The table collects the calculated volume per atom and minimum optical phonon frequency of 8 crystals that contain selenium, obtained with PBEsol as implemented in the unnamed plane-wave code.

<table>
<tr><th>crystal</th><th>structure</th><th>volume per atom (Å³)</th><th>min. optical phonon at Γ (cm⁻¹)</th></tr>
<tr><td>HfSnSe4</td><td>Imma</td><td>25.73</td><td>12.99</td></tr>
<tr><td>Cd4Hg2Te3Se3</td><td>P3m1</td><td>31.25</td><td>16.75</td></tr>
<tr><td>CdAg2SnSe4</td><td>I-42m</td><td>27.19</td><td>27.68</td></tr>
<tr><td>Cd2SeS</td><td>R3m</td><td>26.37</td><td>27.68</td></tr>
<tr><td>MgZn4SeS4</td><td>R3m</td><td>20.46</td><td>38.80</td></tr>
<tr><td>MoSeO</td><td>P2_13</td><td>14.34</td><td>89.40</td></tr>
<tr><td>V2SeS</td><td>P-6m2</td><td>13.84</td><td>205.00</td></tr>
<tr><td>ZrSe</td><td>WC type</td><td>19.42</td><td>238.16</td></tr>
</table>

An inverse relation between minimum optical phonon frequency and volume per atom is seen: the crystals with a higher minimum optical phonon frequency mostly show a smaller volume per atom. An exception to this tendency is provided by CdAg2SnSe4 and HfSnSe4: CdAg2SnSe4 has the higher minimum optical phonon frequency of the two (27.68 cm⁻¹ against 12.99 cm⁻¹), yet its volume per atom (27.19 Å³) is larger than that of HfSnSe4 (25.73 Å³). Values of the minimum optical phonon frequency range from 12.99 cm⁻¹ for HfSnSe4 to 238.16 cm⁻¹ for ZrSe. These calculations leave open whether every crystal listed can actually be prepared. Some of them exist only on paper.